**Static permittivity, electronic permittivity and minimum direct gap for a set of crystals of space group Fm-3m**

I run PBE calculations in Quantum ESPRESSO 7.5 for 9 crystals of space group Fm-3m, and the table shows the resulting static permittivity, electronic permittivity and minimum direct gap.

| crystal | static relative permittivity | electronic relative permittivity | minimum direct gap (eV) |
|---|---|---|---|
| Sr2AlSbO6 | 22 | 4.027 | 1.845 |
| Cs2PtCl6 | 6 | 2.926 | 2.004 |
| Cs2GeCl6 | 6 | 2.741 | 2.169 |
| Cs2AgSbCl6 | 15 | 4.323 | 2.358 |
| Sr2TiSnO6 | 59 | 4.935 | 3.103 |
| Cs2YAgF6 | 14 | 2.433 | 3.584 |
| K2PtH6 | 6 | 2.753 | 4.131 |
| MgZrF6 | 6 | 2.021 | 6.793 |
| K2SiF6 | 6 | 1.853 | 7.210 |

The minimum direct gap and the electronic permittivity mostly run against each other. A larger minimum direct gap usually comes with a lower electronic permittivity. Sr2TiSnO6 and Cs2PtCl6 go against this: Sr2TiSnO6 has the larger minimum direct gap (3.103 eV against 2.004 eV), yet its electronic permittivity is higher, 4.935 against 2.926. The mean minimum direct gap is 5.862 eV among the crystals that contain fluorine (there are 3) and 2.602 eV among the others. The minimum direct gap is largest for K2SiF6, at 7.210 eV, and smallest for Sr2AlSbO6, at 1.845 eV.